**Band gaps computed for crystals of space group I4/mmm that contain oxygen**

I calculated the band gaps of 13 crystals of space group I4/mmm that contain oxygen with revPBE, using GPAW, and the values are collected in the table below. All structures had been relaxed with PBE first, and I used them as they were. The mean atomic mass is not something I calculated. It follows directly from the formula.

| crystal | band gap (eV) | mean atomic mass (u) |
|---|---|---|
| Sr2AgO4 | 0.00 | 49.59 |
| Sr4N2O | 0.00 | 56.36 |
| V2O5 | 0.00 | 25.98 |
| Sr2MoO4 | 0.00 | 47.88 |
| Sr2VO4 | 0.00 | 41.45 |
| Sr2CrO4 | 0.00 | 41.60 |
| Bi2SeO2 | 0.45 | 105.79 |
| Nb2O5 | 0.82 | 37.97 |
| Sr4Bi2O | 0.98 | 112.06 |
| Sr4Sb2O | 1.08 | 87.14 |
| Sr4As2O | 1.28 | 73.76 |
| Sr2TiO4 | 2.02 | 41.01 |
| Mg3ZnO4 | 2.44 | 25.29 |

The series Sr4As2O 1.28 eV, Sr4Sb2O 1.08 eV, Sr4Bi2O 0.98 eV shows the band gap dropping steadily as the element moves down the group. I looked for a trend between band gap and mean atomic mass, but the values look scattered.